We calculated the band gap and mean nearest-neighbour distance of 12 single layers that contain oxygen at the PBEsol level with the unnamed code. The values are listed in the table below.

\begin{tabular}{lrr}
\hline
crystal & band gap (eV) & mean nearest-neighbour distance (Å) \\
\hline
CeTeO & 0.000 & 2.5809 \\
Ca2CuBr2O2 & 0.000 & 2.3698 \\
SnPb3O4 & 2.442 & 2.2531 \\
CdSnO2 & 1.715 & 2.1935 \\
SrSnO2 & 1.298 & 2.1929 \\
VBrO & 0.000 & 2.1296 \\
W4S3O5 & 1.438 & 2.1130 \\
TaO2 & 0.000 & 2.0669 \\
Mg3CdSn4O8 & 1.953 & 2.0503 \\
MgSnO2 & 2.495 & 2.0458 \\
FeNiO4 & 0.000 & 1.8554 \\
WMoO6 & 1.203 & 1.7734 \\
\hline
\end{tabular}

Within this set, the mean nearest-neighbour distance shows no systematic dependence on the band gap.